The table below gives the surface energy, minimum direct gap and ionisation energy of 12 films with (11-20) faces, all calculated with PBE in VASP 6.6.1.

```
crystal             crystal structure   film  surface energy (J/m²)  minimum direct gap (eV)  ionisation energy (eV)
MgZnSe2(11-20)                    R3m  4.1 Å                    0.3                     2.72                   6.116
BeCdTeSe(11-20)                  P3m1  8.3 Å                    0.2                     1.83                   5.627
Al2BAs3(11-20)                   P3m1  3.8 Å                    0.4                     1.59                   5.468
Ga3InP4(11-20)                   P3m1  9.9 Å                    0.5                     1.60                   5.358
Al2Ga3As3P2(11-20)                R3m  6.0 Å                    0.7                     0.51                   5.272
AgSbTeSe(11-20)                  P3m1  8.5 Å                    0.2                     0.92                   5.062
B3SbP2(11-20)                    P3m1  6.8 Å                    1.2                     0.45                   5.051
In4P3N(11-20)                     R3m  6.1 Å                    0.6                     0.70                   5.040
BeGeAs2(11-20)                    R3m  9.7 Å                    0.7                     0.22                   5.030
InBPN(11-20)                      R3m  8.5 Å                    0.8                     0.19                   4.785
AlGaIn2Sb4(11-20)                 R3m  6.8 Å                    0.4                     0.53                   4.694
Rb4AuIrC4(11-20)                P-3m1  5.5 Å                    0.2                     0.27                   1.104
```

- MgZnSe2(11-20) has the largest minimum direct gap in the table, at 2.72 eV, and InBPN(11-20) the smallest, at 0.19 eV.
- On the whole, crystals with a larger minimum direct gap also have a higher ionisation energy, though not without exceptions.
- The trend breaks down for In4P3N(11-20) and Al2Ga3As3P2(11-20). Although In4P3N(11-20) has the larger minimum direct gap of the two (0.70 eV and 0.51 eV), its ionisation energy is lower than that of Al2Ga3As3P2(11-20) (5.040 eV and 5.272 eV).
- Likewise, AlGaIn2Sb4(11-20) has a minimum direct gap of 0.53 eV and B3SbP2(11-20) one of 0.45 eV, so the minimum direct gap of AlGaIn2Sb4(11-20) is larger. Even so, the ionisation energy of AlGaIn2Sb4(11-20) (4.694 eV) is lower than that of B3SbP2(11-20) (5.051 eV).
- The mean minimum direct gap is 1.82 eV for the 3 crystals that contain selenium and 0.67 eV for all the others.